The following table gives the change in volume per atom and substitution energy of 8 point defects in crystals that contain phosphorus, as calculated in VASP 6.6.1 with PBE.

| crystal | crystal structure | defect | change in volume (%) | substitution energy (eV) |
|---|---|---|---|---|
| AlB2P3 | P3m1 | Zn-doped, cell of 24 atoms | -1.573 | 0.289 |
| Au2P3 | C2/m | Ag-doped, cell of 30 atoms | 0.117 | 0.288 |
| Al4Sb2AsP | R3m | Ge-doped, cell of 32 atoms | 0.673 | 1.397 |
| Ga3SbP2 | P3m1 | As-doped, cell of 36 atoms | 0.692 | 0.052 |
| TaNbP2 | P-6m2 | Hf-doped, cell of 36 atoms | 0.773 | -0.183 |
| BaAl2P2 | P6_3/mmc | Ge-doped, cell of 30 atoms | 0.987 | 1.508 |
| Al2PN | P3m1 | Hg-doped, cell of 36 atoms | 1.819 | 2.013 |
| Ga4P3N | P-43m | Se-doped, cell of 32 atoms | 4.803 | -1.395 |

In this table, the change in volume per atom and the substitution energy show no clear relation to each other. Each defect is neutral, and the pure elements serve as the source and sink for the atoms exchanged.